### Calculated volume per atom and bulk modulus for crystals of space group Pm-3m

Here you find 17 crystals of space group Pm-3m, each with its volume per atom and bulk modulus. These numbers come from r2SCAN calculations run in GPAW.

```
crystal,volume per atom (Å³),bulk modulus (GPa)
Na3LiH4,12.52,27.1
Li3TlSe3,24.51,38.8
BaSr3S4,29.21,50.4
Bi,34.52,50.5
Al4Te3S,23.19,62.0
Al4TeS3,19.45,71.4
Se,22.23,77.4
S,16.93,92.8
SrB6,10.51,153.3
YB6,9.76,180.0
LaB6,10.23,180.8
LuB6,9.60,181.7
CdNi3C,11.22,203.9
ZnNi3C,10.45,214.1
HfTa3C4,11.42,313.4
TaNb3C4,11.19,317.3
Ta3NbC4,11.16,327.7
```

Crystals with a higher bulk modulus mostly have a smaller volume per atom. HfTa3C4 and YB6 go against this tendency. With a bulk modulus of 313.4 GPa, HfTa3C4 is above YB6 (180.0 GPa), while the volume per atom of HfTa3C4, 11.42 Å³, is larger than that of YB6, 9.76 Å³. The largest volume per atom in the table belongs to Bi, with 34.52 Å³, and the smallest to LuB6, with 9.60 Å³.